Band gaps of crystals that contain antimony

For 6 crystals that contain antimony, the table gives band gaps. The values come from EV93 calculations that I run in VASP. I relaxed the crystal structures beforehand with r2SCAN, a different method from the one behind these values. I include the mean atomic mass for comparison, but it comes straight from the formula, not from the calculations.

```
crystal,structure,mean atomic mass (u),band gap (eV)
In2SbP,P-4m2,95.59,0.2
BaBe2Sb2,I4/mmm,79.77,0.0
Ga7Sb2As5,R3m,79.01,0.0
SbNO,Cc,50.59,1.6
In7Sb2As5,R3m,101.56,0.0
InSb2BrO4,P4/mmm,62.78,1.3
```

Crystals with a higher mean atomic mass mostly have a smaller band gap, though not without exception. In2SbP and Ga7Sb2As5 go against this: In2SbP has the higher mean atomic mass (95.59 u against 79.01 u), yet its band gap is larger, 0.2 eV against 0.0 eV.